# Degree of spin polarisation near the Fermi level, net spin moment per atom and density of states near the Fermi level for a set of crystals that contain platinum

Here we give the degree of spin polarisation near the Fermi level, net spin moment per atom and density of states near the Fermi level of 9 crystals that contain platinum. The values come from TPSS calculations in VASP. Before these calculations, all structures had been relaxed with PBEsol.

| crystal | structure | degree of spin polarisation (%) | net moment per atom (μB) | DOS within 0.2 eV of the Fermi level (states/eV per atom) |
|---|---|---|---|---|
| DyPtBi | half-Heusler | 93 | 1.6 | 2.554 |
| Fe2Ni2CuPt3 | Pmmm | 53 | 1.1 | 0.798 |
| MnFePdPt | Pmmm | 51 | 1.8 | 1.029 |
| Co3Ni3PtW | P-4m2 | 43 | 0.4 | 0.929 |
| Fe2Pd3Pt3 | P4mm | 39 | 1.1 | 0.937 |
| MnAl5Co2AuPt | Pm | 31 | 0.1 | 0.413 |
| Fe3Pt2 | I4/mmm | 22 | 1.8 | 0.822 |
| MnAl5Co2CuPt | Pm | 10 | 0.2 | 0.452 |
| MnNiPdPt | Pmmm | 1 | 1.2 | 0.793 |

Crystals with a larger net spin moment per atom mostly have a higher density of states near the Fermi level as well. There are exceptions. Compare MnNiPdPt and Co3Ni3PtW: net spin moment per atom 1.2 μB and 0.4 μB, density of states near the Fermi level 0.793 states/eV per atom and 0.929 states/eV per atom. Here the crystal with the larger net spin moment per atom has the lower density of states near the Fermi level, against the trend. The net spin moment per atom averages 0.2 μB over the 3 crystals that contain cobalt. Over the other crystals it averages 1.4 μB.